Listed here are 13 point defects in crystals that contain oxygen with their distance to the site's neighbours and change in volume per atom, each obtained from a PET-OMat-S calculation in UPET 0.3.1.

| crystal | crystal structure | defect | mean distance to neighbours (Å) | change in volume (%) |
|---|---|---|---|---|
| Sr2SnO4 | Cmce | S-doped, cell of 28 atoms | 2.485 | 5.280 |
| Mg2ZnO3 | P-3m1 | Cl-doped, cell of 24 atoms | 2.424 | 8.262 |
| YCuO2 | R-3m | La-doped, cell of 28 atoms | 2.420 | 2.396 |
| RuO2 | rutile | 25% Cd | 2.211 | 7.769 |
| InGaZnO4 | R3m | Cd-doped, cell of 28 atoms | 2.181 | 3.323 |
| AlBi3O6 | R3 | Sn-doped, cell of 30 atoms | 2.149 | -3.033 |
| MgSiO3 | R-3 | In-doped, cell of 40 atoms | 2.119 | 4.748 |
| Ti3NiO6 | R3 | Mg-doped, cell of 40 atoms | 2.113 | -0.220 |
| ZnCdSnO4 | Pmma | Sb-doped, cell of 28 atoms | 2.085 | 0.810 |
| Ta2O5 | Cmmm | 25% Sn | 2.074 | 2.619 |
| PbO2 | Pa-3 | 25% Ge | 1.961 | -9.062 |
| ZrHfO4 | P-4m2 | 25% Ta, +1.2% biaxial strain in the (001) plane | 1.954 | -2.037 |
| Si2GeO6 | C2 | 16.7% Al | 1.754 | -0.207 |

Among these crystals, Cl-doped Mg2ZnO3 has the largest change in volume per atom (8.262 %) and PbO2 with 25% Ge the smallest (-9.062 %). Where the change in volume per atom is larger, the distance to the site's neighbours is usually larger too. Against this trend, Ta2O5 with 25% Sn has a larger change in volume per atom than Sn-doped AlBi3O6 (2.619 % and -3.033 %), but its distance to the site's neighbours of 2.074 Å is smaller than the 2.149 Å of Sn-doped AlBi3O6.